The values in the table were obtained from PBE calculations in GPAW 26.7.0 and cover the volume per atom and transverse speed of sound of 6 crystals of space group Amm2.

```
crystal     volume per atom (Å³)  transverse speed of sound (km/s)
FeCoB2                       7.9                               4.5
Al4SbP3                     23.0                               3.7
Al4SbAs3                    25.1                               3.1
TiTaGe2                     16.7                               2.2
Ba2AlAs                     34.3                               1.9
Na4Ag2SbAs                  25.2                               1.9
```

With a volume per atom of 25.1 Å³ for Al4SbAs3 and 25.2 Å³ for Na4Ag2SbAs, the two crystals were close in volume per atom, yet their transverse speed of sound came out clearly apart, at 3.1 km/s and 1.9 km/s. On the whole, the transverse speed of sound was lower where the volume per atom was larger, although the tendency was not strict.

Against this tendency, Al4SbP3 had a larger volume per atom than TiTaGe2 (23.0 Å³ against 16.7 Å³) but a transverse speed of sound that was higher (3.7 km/s against 2.2 km/s). A mean transverse speed of sound of 2.3 km/s was found for the 3 crystals that contain arsenic, and one of 3.5 km/s for all others.